### Table of mean nearest-neighbour distance and density of states near the Fermi level for films with (110) faces

This table contains 11 films with (110) faces. Their mean nearest-neighbour distance and density of states near the Fermi level were computed with PBEsol in the unnamed code.

| crystal | crystal structure | film | mean nearest-neighbour distance (Å) | DOS within 0.2 eV of the Fermi level (states/eV per atom) |
|---|---|---|---|---|
| LaAg2(110) | Imma | 8.0 Å | 2.865 | 0.90 |
| Au(110) | – | 13 Å, Au at the surface | 2.822 | 0.29 |
| Li(110) | – | 11 Å, Li at the surface | 3.014 | 0.53 |
| Fe2CoNiB2(110) | Fmm2 | 3.6 Å | 1.960 | 0.85 |
| ZrHf4C5(110) | C2/m | 12.3 Å | 2.199 | 0.19 |
| Ti4Al5Ag(110) | P4/mmm | 4.0 Å | 2.667 | 1.49 |
| Fe2CoNi2(110) | I4/mmm | 3.5 Å | 2.382 | 1.31 |
| NbC(110) | zinc blende | 8.5 Å | 2.031 | 0.43 |
| ScInPdPt(110) | F-43m | 6.9 Å | 2.724 | 0.55 |
| Zr2AsN(110) | – | 8 Å, As at the surface | 2.340 | 0.49 |
| Al2Ni3Pt(110) | – | 12 Å, Pt at the surface | 2.430 | 0.62 |

In the present data, the density of states near the Fermi level and the mean nearest-neighbour distance are not related in any evident way.